## Computed volume per atom and maximum atomic spin moment for a set of crystals of three elements

Listed below are 19 crystals of three elements together with their volume per atom and maximum atomic spin moment, as calculated with PBE in VASP. Only the mean atomic mass is not a calculated quantity here. It is determined by the chemical formula.

| crystal | volume per atom (Å³) | max. spin moment of an atom (μB) | mean atomic mass (u) |
|---|---|---|---|
| Co3Ni5B4 (Amm2) | 8.73 | 0.63 | 43 |
| Zn5Fe8B4 (Cmmm) | 10.44 | 1.55 | 48 |
| Fe3NiN (Pm-3m) | 10.76 | 2.41 | 48 |
| Co3SnC (Pm-3m) | 11.35 | 0.62 | 62 |
| Ca2V2O5 (Pbam) | 11.94 | 1.54 | 29 |
| SrNi6B4 (P-3m1) | 12.22 | 0.00 | 44 |
| MnZnF4 (Cmmm) | 12.90 | 4.58 | 33 |
| LaMn9Si4 (I4/mcm) | 13.00 | 1.56 | 53 |
| CoSi12B2 (Imma) | 15.07 | 0.00 | 28 |
| Y3NiB4 (Immm) | 15.55 | 0.00 | 46 |
| Mg3Mn4Al2 (P-1) | 15.90 | 2.81 | 39 |
| Zr3Mn2Si3 (Amm2) | 17.54 | 3.11 | 58 |
| Y2CoP3 (P6/mmm) | 17.70 | 0.00 | 55 |
| Lu2Ga3Fe (P6_3/mmc) | 18.55 | 1.90 | 102 |
| Eu2SeO (R-3m) | 21.62 | 6.59 | 100 |
| Y3NiSi2 (Pnma) | 21.81 | 0.00 | 64 |
| Sr2FeP3 (P2_1/c) | 22.45 | 1.75 | 54 |
| La2InFe2 (P4/mbm) | 23.44 | 2.09 | 101 |
| La12CdNi6 (Im-3) | 28.10 | 0.00 | 112 |

Averaged over the 3 crystals that contain yttrium, the maximum atomic spin moment is 0.00 μB, compared with 1.95 μB for the remaining ones. No clear connection between the maximum atomic spin moment and the mean atomic mass emerges from these data.